For this exercise we calculated the electronic permittivity and band gap of 6 crystals that contain carbon with LDA, using Quantum ESPRESSO, and collected the results in the table. The structures used here were not relaxed with the same method: they had been relaxed with PBEsol beforehand. The mean atomic mass is included for comparison. It is taken from the formula and does not depend on the calculations.

| crystal | structure | mean atomic mass (u) | electronic relative permittivity | band gap (eV) |
|---|---|---|---|---|
| GeC | zinc blende | 42.3 | 7.90 | 1.591 |
| GeC5 | P3m1 | 22.1 | 7.20 | 0.920 |
| SiC | zinc blende | 20.0 | 6.97 | 1.318 |
| Al2CO | P-6m2 | 20.5 | 5.28 | 1.711 |
| CO2 | P4_12_12 | 14.7 | 3.30 | 6.461 |
| NaCNO | R3m | 16.3 | 2.23 | 4.174 |

Crystals with a higher mean atomic mass mostly have a higher electronic permittivity as well, although this is a tendency rather than a strict rule. The tendency does not hold for Al2CO and SiC. The mean atomic mass of Al2CO is higher, 20.5 u against 20.0 u, but its electronic permittivity, 5.28, is lower than that of SiC, 6.97.

Averaged over the 3 crystals that contain oxygen, the electronic permittivity is 3.60. For the remaining crystals the average is 7.36. The electronic permittivity ranges from 2.23 for NaCNO to 7.90 for GeC. It is common for LDA to give band gaps below the measured values.